We computed the mean nearest-neighbour distances of 16 crystals that contain zinc at the PBEsol level in CP2K, and the table gathers the values. The mean atomic mass in the table is not a calculated quantity. It follows directly from the chemical formula.

| crystal | structure | mean nearest-neighbour distance (Å) | mean atomic mass (u) |
|---|---|---|---|
| ZnPb3Te4 | R-3m | 3.1268 | 149.67 |
| Sr2ZnPt | R3m | 2.8737 | 108.93 |
| ZnPbSe2 | R-3m | 2.7865 | 107.63 |
| HgZnTe2 | R3m | 2.7038 | 130.29 |
| ZnAg2SnTe4 | Aem2 | 2.6923 | 113.78 |
| Ca3ZnO | Pm-3m | 2.5982 | 40.32 |
| SrZn2P2 | P-3m1 | 2.5622 | 56.07 |
| Zn4CdSe2S3 | R3m | 2.3781 | 62.81 |
| MgZnS2 | P-4m2 | 2.3713 | 38.45 |
| Mg2ZnCdO4 | P4/mmm | 2.2098 | 36.30 |
| Zn2SeO | P-4m2 | 2.1785 | 56.43 |
| ZnF2 | fluorite | 2.1676 | 34.46 |
| Mg3ZnO4 | Pm-3m | 2.1299 | 25.29 |
| ZnSnN2 | I-42d | 2.0665 | 53.03 |
| ZnSnN2 | Pna2_1 | 2.0539 | 53.03 |
| ZnGa2SnN4 | I-42m | 1.9958 | 47.45 |

Crystals with a higher mean atomic mass mostly show a larger mean nearest-neighbour distance too, although not every pair need follow this. One exception is given by Zn2SeO and Ca3ZnO: the mean atomic mass is higher for Zn2SeO (56.43 u) than for Ca3ZnO (40.32 u), while the mean nearest-neighbour distance is smaller for Zn2SeO (2.1785 Å) than for Ca3ZnO (2.5982 Å). The mean nearest-neighbour distance is largest for ZnPb3Te4 (3.1268 Å) and smallest for ZnGa2SnN4 (1.9958 Å).